This memo covers 10 crystals of space group C2. For each, band gap and formation energy were calculated with r2SCAN, using VASP.

```
crystal,band gap (eV),formation energy (eV/atom)
TiTaSi2Ge2,0.00,-0.36
NaLi4ReO6,2.57,-2.09
Al3Mo3Si2Ge,0.00,-0.36
Na3Li2ReO6,2.54,-1.99
Al2Ga3Sb5,1.00,-0.24
ZnCd2S3,1.80,-0.85
ZnHgPbS3,0.82,-0.50
AuPd5C2,0.00,0.24
NiCu4Sn,0.00,0.04
Pd7PtMo4,0.00,-0.13
```

In most cases, a higher formation energy goes with a smaller band gap. An exception: Al2Ga3Sb5 has a higher formation energy than TiTaSi2Ge2 (−0.24 eV/atom, −0.36 eV/atom), but a larger band gap (1.00 eV, 0.00 eV).